This page gives calculated elastic constant C13 and formation energy for 14 crystals that contain scandium. The calculations were done in MACE 0.3.16 at the MACE-MPA-0 level.

| crystal | structure | C13 (GPa) | formation energy (eV/atom) |
|---|---|---|---|
| ScCo4Si | P-6m2 | 125.3 | -0.352 |
| ScInB4N6 | P3m1 | 175.9 | -0.480 |
| ScAgSi | P-62m | 70.9 | -0.534 |
| Li2ScTaIr4 | R-3m | 109.4 | -0.574 |
| ScNbBr2N2 | P-6m2 | 29.9 | -0.816 |
| YSc2InN4 | R-3m | 90.1 | -1.297 |
| YSc2AlN4 | R3m | 82.6 | -1.620 |
| Sc4AlN5 | I4/m | 122.8 | -1.743 |
| ScAl3Cu2O8 | R-3m | 99.6 | -2.462 |
| ScAlGa2O6 | R-3 | 69.9 | -2.626 |
| ScAl3Cd2O8 | R-3m | 99.7 | -2.651 |
| LuScAlInO6 | R3 | 100.4 | -3.035 |
| CeScO3 | P3m1 | 73.6 | -3.456 |
| LaYSc2O6 | P-3m1 | 104.7 | -3.650 |

We see no clear connection between the elastic constant C13 and the formation energy here. The highest formation energy in the table belongs to ScCo4Si (-0.352 eV/atom), the lowest formation energy to LaYSc2O6 (-3.650 eV/atom). Crystals that contain oxygen (6 of them) have a mean formation energy of -2.980 eV/atom, compared with -0.927 eV/atom for the others. Compare ScAgSi and ScAlGa2O6. Their elastic constants C13 are close, 70.9 GPa and 69.9 GPa, while their formation energies are clearly apart, -0.534 eV/atom and -2.626 eV/atom.